## Crystals of space group P3m1 that contain sulfur: shear modulus and lattice parameter a

The shear modulus and lattice parameter a of 6 crystals of space group P3m1 that contain sulfur in this table come from PBE+D3(BJ) calculations in VASP.

| crystal | shear modulus (GPa) | a (Å) |
|---|---|---|
| Ga4Te2SeS | 17.79 | 3.89 |
| GeSnSe3S | 20.59 | 3.68 |
| Re2Se3S | 32.99 | 3.17 |
| Ti2SeS3 | 33.45 | 3.38 |
| WMoSe3S | 44.55 | 3.25 |
| WMoSe2S2 | 46.04 | 3.21 |

Crystals with a higher shear modulus mostly have a smaller lattice parameter a. An exception: WMoSe3S has a higher shear modulus than Re2Se3S (44.55 GPa against 32.99 GPa), while its lattice parameter a is larger (3.25 Å against 3.17 Å). The lattice parameter a is largest for Ga4Te2SeS, at 3.89 Å, and smallest for Re2Se3S, at 3.17 Å.

Whether each of these crystals can be made is beyond what these calculations show. Some are known only on paper.